# Calculated electron mean free path at 300 K, elastic constant C33 and phonon-limited resistivity at 300 K for crystals of space group P4mm

Entries: 17 crystals of space group P4mm. Columns: electron mean free path at 300 K, elastic constant C33 and phonon-limited resistivity at 300 K, as calculated with PBEsol in the unnamed plane-wave code.

| crystal | electron mean free path at 300 K (nm) | C33 (GPa) | resistivity from phonons at 300 K (μΩ cm) |
|---|---|---|---|
| NbAlCuRh | 5.30 | 257.0 | 27.35 |
| ZrTaV2Ge2 | 6.77 | 351.8 | 25.77 |
| TaAlNiCu | 5.34 | 235.6 | 18.85 |
| TiCuRuW | 9.52 | 285.7 | 18.64 |
| WMoSi2Ge2 | 26.54 | 445.0 | 18.35 |
| TiWSi2Ge2 | 9.54 | 347.4 | 18.16 |
| TiWGe2 | 7.01 | 345.7 | 17.82 |
| NbPtIrRu | 6.74 | 453.7 | 17.48 |
| TaAlCoIr | 8.33 | 360.3 | 15.85 |
| TiMoGe2 | 8.18 | 353.1 | 15.26 |
| Al3NiCuPt | 12.23 | 198.9 | 12.75 |
| Ni2Pt2SiGe | 28.05 | 370.1 | 10.71 |
| Ta2Si3Ge | 13.15 | 408.5 | 10.44 |
| NbAlCuAg | 14.54 | 186.0 | 10.35 |
| Al3NiAgIr | 18.83 | 165.4 | 10.12 |
| Al3NiIrRu | 24.25 | 367.8 | 8.00 |
| AlCu2Ag | 15.22 | 138.3 | 5.68 |

In this set, the elastic constant C33 does not follow the phonon-limited resistivity at 300 K in any clear way.